### Defect formation energy, maximum shift of a host atom and outward shift of the neighbours of point defects in crystals that contain germanium

This table holds calculated defect formation energy, maximum shift of a host atom and outward shift of the neighbours for 14 point defects in crystals that contain germanium. The method is PET-OMat-S, the program UPET 0.3.1.

```json
[
  {"crystal": "Si9Ge2C", "crystal structure": "P3m1", "defect": "Si vacancy (site 8 of 9), cell of 47 atoms", "defect formation energy (eV)": 1.7, "max. shift of a host atom (Å)": 0.50, "mean outward shift of neighbours (Å)": 0.247},
  {"crystal": "Si3Ge", "crystal structure": "R-3", "defect": "Si vacancy, cell of 31 atoms", "defect formation energy (eV)": 1.8, "max. shift of a host atom (Å)": 1.12, "mean outward shift of neighbours (Å)": -0.395},
  {"crystal": "Si10GeSn", "crystal structure": "Cm", "defect": "Si vacancy (site 1 of 10), cell of 35 atoms", "defect formation energy (eV)": 2.5, "max. shift of a host atom (Å)": 0.51, "mean outward shift of neighbours (Å)": -0.287},
  {"crystal": "VW4Si7Ge3", "crystal structure": "Cm", "defect": "Si vacancy (site 4 of 7), cell of 29 atoms", "defect formation energy (eV)": 2.4, "max. shift of a host atom (Å)": 0.12, "mean outward shift of neighbours (Å)": 0.000},
  {"crystal": "Ti2SiGe", "crystal structure": "P2/m", "defect": "Ge-on-Ti antisite, +1.5% biaxial strain in the (001) plane, cell of 24 atoms", "defect formation energy (eV)": 1.8, "max. shift of a host atom (Å)": 0.25, "mean outward shift of neighbours (Å)": 0.035},
  {"crystal": "Si5GeC2", "crystal structure": "Pmm2", "defect": "Si vacancy (site 5 of 5), cell of 31 atoms", "defect formation energy (eV)": 2.9, "max. shift of a host atom (Å)": 0.36, "mean outward shift of neighbours (Å)": 0.322},
  {"crystal": "Ge2TeSe2S", "crystal structure": "–", "defect": "Te-on-S antisite, sheet, cell of 36 atoms", "defect formation energy (eV)": 0.2, "max. shift of a host atom (Å)": 0.57, "mean outward shift of neighbours (Å)": 0.187},
  {"crystal": "Pt8Si3Ge", "crystal structure": "C2/m", "defect": "Si vacancy (site 2 of 2), cell of 23 atoms", "defect formation energy (eV)": 2.5, "max. shift of a host atom (Å)": 0.04, "mean outward shift of neighbours (Å)": -0.026},
  {"crystal": "ScZrGa2Ge2", "crystal structure": "Amm2", "defect": "Sc vacancy, cell of 35 atoms", "defect formation energy (eV)": 2.7, "max. shift of a host atom (Å)": 0.13, "mean outward shift of neighbours (Å)": -0.088},
  {"crystal": "AlGaGeO5", "crystal structure": "Pc", "defect": "Al vacancy (5-fold site), cell of 31 atoms", "defect formation energy (eV)": 12.3, "max. shift of a host atom (Å)": 0.44, "mean outward shift of neighbours (Å)": 0.129},
  {"crystal": "ZnGeO3", "crystal structure": "R-3", "defect": "Ge vacancy, cell of 39 atoms", "defect formation energy (eV)": 9.7, "max. shift of a host atom (Å)": 0.48, "mean outward shift of neighbours (Å)": 0.277},
  {"crystal": "ZnGeP2", "crystal structure": "P-4m2", "defect": "Zn-on-Ge antisite, cell of 32 atoms", "defect formation energy (eV)": 0.6, "max. shift of a host atom (Å)": 0.04, "mean outward shift of neighbours (Å)": 0.009},
  {"crystal": "CsGeI3", "crystal structure": "R3m", "defect": "I vacancy, cell of 44 atoms", "defect formation energy (eV)": 1.5, "max. shift of a host atom (Å)": 0.49, "mean outward shift of neighbours (Å)": 0.246},
  {"crystal": "Si5Ge3Sn2", "crystal structure": "Cm", "defect": "Sn vacancy (next to 4 Ge), cell of 29 atoms", "defect formation energy (eV)": 2.1, "max. shift of a host atom (Å)": 0.56, "mean outward shift of neighbours (Å)": -0.430}
]
```

The highest defect formation energy in the table belongs to the Al vacancy in AlGaGeO5, 12.3 eV, the lowest to the Te-on-S antisite in Ge2TeSe2S, 0.2 eV. The defect formation energy does not follow the maximum shift of a host atom in any clear way here. Defect energies are for neutral defects, with atoms exchanged with the pure elements.